Below are the shear modulus, volume per atom and elastic constant C11 of 8 crystals of space group P6_3mc. Every value was computed with r2SCAN using GPAW 26.7.0.

| crystal | shear modulus (GPa) | volume per atom (Å³) | C11 (GPa) |
|---|---|---|---|
| ZnHgSe2 | 19 | 26.02 | 78.39 |
| HgS | 14 | 26.31 | 78.23 |
| HgZnTe2 | 18 | 31.81 | 67.34 |
| NaSnSb | 16 | 31.76 | 59.95 |
| NaSnP | 22 | 25.52 | 88.00 |
| KSnAs | 19 | 31.51 | 62.01 |
| HgCdTe2 | 14 | 35.27 | 60.73 |
| SnC | 96 | 15.96 | 277.90 |

In this set, SnC has the smallest volume per atom, at 15.96 Å³, and HgCdTe2 the largest volume per atom, at 35.27 Å³. Crystals with a larger volume per atom mostly show a lower elastic constant C11, with some exceptions. One exception is HgZnTe2 against NaSnSb: HgZnTe2 has the larger volume per atom (31.81 Å³ against 31.76 Å³), yet its elastic constant C11 is higher, at 67.34 GPa compared with 59.95 GPa.